## Crystals of three elements: transverse speed of sound, longitudinal speed of sound, bulk modulus and elastic constant C44

We calculate the transverse speed of sound, longitudinal speed of sound, bulk modulus and elastic constant C44 of 8 crystals of three elements. We use PBEsol and run the calculations in the unnamed code. The table below shows the results.

```
crystal                transverse speed of sound (km/s)  longitudinal speed of sound (km/s)  bulk modulus (GPa)  C44 (GPa)
Ga2CuO4 (spinel)                                    2.7                                 6.3               183.7         72
TiTaCo6 (P-6m2)                                     3.4                                 6.3               256.4        114
Fe6Ge2C (P-62m)                                     3.1                                 6.2               219.5        134
NbVMo2 (P4/mmm)                                     3.0                                 6.2               234.7         64
Ba3Lu2O6 (I4/mmm)                                   2.4                                 4.5                97.0         39
ThPdSn (half-Heusler)                               2.1                                 4.1               109.2         37
Li3VS4 (P-43m)                                      1.9                                 3.6                12.4          3
AgAuSn (I4/mmm)                                     1.4                                 3.3                99.3         28
```

Li3VS4 shows the lowest bulk modulus, 12.4 GPa. TiTaCo6 shows the highest, 256.4 GPa. The transverse speed of sound and the bulk modulus tend to rise together. A higher transverse speed of sound usually goes with a higher bulk modulus. An exception is Fe6Ge2C against NbVMo2. Its transverse speed of sound is higher (3.1 km/s against 3.0 km/s), yet its bulk modulus is lower (219.5 GPa against 234.7 GPa).